## Volume per atom and maximum atomic spin moment of crystals of space group Cm: calculated values

For 14 crystals of space group Cm, the volume per atom and maximum atomic spin moment were calculated with PBEsol, using VASP, and are listed below.

```
crystal         volume per atom (Å³)  max. spin moment of an atom (μB)
Sc2Al3InCu3O12                10.842                             0.583
Co4Cu                         10.534                             1.566
Ti2TaVO8                      12.233                             1.584
ZnCoS2                        17.498                             1.627
CoNi2Ag3                      13.778                             1.770
CoNiPt2                       12.896                             1.853
FeCoB                          8.531                             1.941
ZrCrCN                        10.360                             1.990
Hf2MnAs2                      17.120                             2.440
CrHO2                          8.294                             2.700
Mn3AlAuO8                     10.307                             2.713
FeCo2Pd3                      12.834                             2.861
CrCdTe2                       31.188                             3.496
MnCuTeSe                      18.729                             3.668
```

- The maximum atomic spin moment ranges from 0.583 μB for Sc2Al3InCu3O12 to 3.668 μB for MnCuTeSe.
- The table shows no clear relation between the volume per atom and the maximum atomic spin moment.
- Splitting the table gives 3 crystals that contain manganese, with a mean maximum atomic spin moment of 2.940 μB. The other crystals average 1.997 μB.